## Density of states near the Fermi level and Fermi velocity of crystals of three elements

The table lists the density of states near the Fermi level and Fermi velocity of 16 crystals of three elements, calculated with WC in FLEUR MaX-R8.1. All structures come from an earlier relaxation with PBEsol. The column of mean atomic mass is taken from the formula of each crystal.

| crystal | structure | DOS within 0.2 eV of the Fermi level (states/eV per atom) | mean Fermi velocity (×10⁵ m/s) | mean atomic mass (u) |
|---|---|---|---|---|
| PdSiGe | I-4m2 | 0.52 | 7.396 | 69.0 |
| LiAg2Si | Heusler | 0.24 | 11.107 | 62.7 |
| AuPd2Sn | P3m1 | 0.49 | 5.281 | 132.1 |
| NbCoRu2 | P4/mmm | 1.08 | 4.071 | 88.5 |
| NiCuRu2 | R3m | 1.13 | 3.330 | 81.1 |
| LiCu2Si | Heusler | 0.22 | 10.675 | 40.5 |
| Li2GaPd | F-43m | 0.36 | 8.595 | 47.5 |
| AlNiCu | P3m1 | 0.53 | 4.879 | 49.7 |
| AlCu2Ag | P-3m1 | 0.27 | 8.021 | 65.5 |
| Sc2ZnPd | Heusler | 0.64 | 4.533 | 65.4 |
| Hg2AsI | P3m1 | 0.31 | 6.602 | 150.8 |
| ZrSiN2 | P4/mmm | 0.42 | 7.345 | 36.8 |
| TiPdSi2 | Pmmm | 0.47 | 4.375 | 52.6 |
| Li2CuAs | Heusler | 0.30 | 5.846 | 38.1 |
| PdPtS2 | P-3m1 | 0.42 | 3.721 | 91.4 |
| Mg2AgPt | P4/mmm | 0.33 | 7.946 | 87.9 |

In most cases, a crystal with a higher Fermi velocity has a lower density of states near the Fermi level. AlNiCu runs against this: its Fermi velocity is higher than that of PdPtS2 (4.879 ×10⁵ m/s against 3.721 ×10⁵ m/s), yet its density of states near the Fermi level is higher (0.53 states/eV per atom against 0.42 states/eV per atom).

A further exception: PdSiGe has a higher Fermi velocity than Li2CuAs (7.396 ×10⁵ m/s against 5.846 ×10⁵ m/s), while the density of states near the Fermi level of PdSiGe (0.52 states/eV per atom) is higher than that of Li2CuAs (0.30 states/eV per atom). The 4 crystals that contain lithium have a mean Fermi velocity of 9.056 ×10⁵ m/s. The others average 5.625 ×10⁵ m/s. The Fermi velocity ranges from 3.330 ×10⁵ m/s for NiCuRu2 to 11.107 ×10⁵ m/s for LiAg2Si.